The table summarizes r2SCAN results from the unnamed code for the maximum zone-centre phonon frequency without LO shift, elastic constant C33 and Debye temperature of 15 crystals of space group P3m1.

```json
[
  {"crystal": "MgZnCdTe3", "max. phonon at Γ, no LO shift (cm⁻¹)": 267.51, "C33 (GPa)": 75.8, "elastic Debye temperature (K)": 188.57},
  {"crystal": "BeCd5Se3S3", "max. phonon at Γ, no LO shift (cm⁻¹)": 594.93, "C33 (GPa)": 107.7, "elastic Debye temperature (K)": 209.69},
  {"crystal": "AgGaS2", "max. phonon at Γ, no LO shift (cm⁻¹)": 367.21, "C33 (GPa)": 183.6, "elastic Debye temperature (K)": 253.73},
  {"crystal": "Mg3TeS2", "max. phonon at Γ, no LO shift (cm⁻¹)": 376.72, "C33 (GPa)": 88.7, "elastic Debye temperature (K)": 285.45},
  {"crystal": "GaIn2As2P", "max. phonon at Γ, no LO shift (cm⁻¹)": 355.50, "C33 (GPa)": 129.9, "elastic Debye temperature (K)": 288.28},
  {"crystal": "Pt2RhIr", "max. phonon at Γ, no LO shift (cm⁻¹)": 221.79, "C33 (GPa)": 437.7, "elastic Debye temperature (K)": 305.27},
  {"crystal": "Al2CuAg", "max. phonon at Γ, no LO shift (cm⁻¹)": 342.18, "C33 (GPa)": 200.3, "elastic Debye temperature (K)": 314.04},
  {"crystal": "ZrWC", "max. phonon at Γ, no LO shift (cm⁻¹)": 614.89, "C33 (GPa)": 450.8, "elastic Debye temperature (K)": 422.89},
  {"crystal": "TiAl2W3C2", "max. phonon at Γ, no LO shift (cm⁻¹)": 691.65, "C33 (GPa)": 345.1, "elastic Debye temperature (K)": 467.15},
  {"crystal": "Al3AsPN", "max. phonon at Γ, no LO shift (cm⁻¹)": 683.01, "C33 (GPa)": 233.2, "elastic Debye temperature (K)": 484.35},
  {"crystal": "TiWN", "max. phonon at Γ, no LO shift (cm⁻¹)": 596.38, "C33 (GPa)": 463.5, "elastic Debye temperature (K)": 509.82},
  {"crystal": "AlGa3In2N6", "max. phonon at Γ, no LO shift (cm⁻¹)": 800.93, "C33 (GPa)": 355.3, "elastic Debye temperature (K)": 534.75},
  {"crystal": "GaBP2", "max. phonon at Γ, no LO shift (cm⁻¹)": 740.82, "C33 (GPa)": 319.6, "elastic Debye temperature (K)": 623.21},
  {"crystal": "Al5GaP3N3", "max. phonon at Γ, no LO shift (cm⁻¹)": 769.05, "C33 (GPa)": 251.2, "elastic Debye temperature (K)": 624.97},
  {"crystal": "TiNb2MoN4", "max. phonon at Γ, no LO shift (cm⁻¹)": 599.69, "C33 (GPa)": 769.3, "elastic Debye temperature (K)": 788.19}
]
```

The Debye temperature spans from 188.57 K for MgZnCdTe3 up to 788.19 K for TiNb2MoN4. There is a general trend for the elastic constant C33 to be higher where the Debye temperature is higher.

Not every crystal follows this pattern. Compare Al5GaP3N3 and ZrWC, whose Debye temperature values are 624.97 K and 422.89 K, respectively. Although the Debye temperature of Al5GaP3N3 is higher, its elastic constant C33 (251.2 GPa) is lower than that of ZrWC (450.8 GPa). Of the crystals in the table, 5 contain nitrogen. Their mean Debye temperature is 588.42 K, against 335.83 K for the others.